Films that contain indium: surface energy and mean nearest-neighbour distance

For 11 films that contain indium, the table gives the surface energy and mean nearest-neighbour distance that PET-OMAD-S calculations in UPET 0.3.1 yield.

```
crystal           crystal structure    film  surface energy (J/m²)  mean nearest-neighbour distance (Å)
In3SbAsP(010)                    Cm   8.7 Å                  0.504                                2.596
Sc3In2N5(100)                  C2/m  13.8 Å                  2.444                                2.179
In5Sb2P3(100)                  Imm2   4.3 Å                  0.463                                2.561
RbInTe2(101)                 I4/mcm   8.5 Å                  0.321                                2.959
Al2InSb3(010)                  Imm2  20.2 Å                  0.589                                2.681
AlIn2Sb2P(010)                   Cm   6.6 Å                  0.558                                2.527
In2CS(11-20)                    R3m   3.8 Å                  0.732                                2.199
GaInSb2(11-20)                 P3m1   9.1 Å                  0.393                                2.682
ScInN2(11-20)                  R-3m   6.5 Å                  2.048                                2.115
GaIn4As5(11-20)                 R3m   4.2 Å                  0.462                                2.544
Ga2InSbP2(11-20)               P3m1   6.1 Å                  0.521                                2.440
```

The surface energy ranges from 0.321 J/m² for RbInTe2(101) to 2.444 J/m² for Sc3In2N5(100). The mean nearest-neighbour distance and the surface energy tend to move in opposite directions: a larger mean nearest-neighbour distance usually comes with a lower surface energy. Compare Al2InSb3(010) with GaIn4As5(11-20): the mean nearest-neighbour distance is 2.681 Å for Al2InSb3(010) and 2.544 Å for GaIn4As5(11-20), while the surface energy is 0.589 J/m² and 0.462 J/m². So the crystal with the larger mean nearest-neighbour distance here has the higher surface energy. The 6 crystals that contain antimony have a mean surface energy of 0.505 J/m², the others a mean of 1.201 J/m². A similar mean nearest-neighbour distance, 2.179 Å for Sc3In2N5(100) and 2.199 Å for In2CS(11-20), does not bring a similar surface energy. The values are 2.444 J/m² and 0.732 J/m².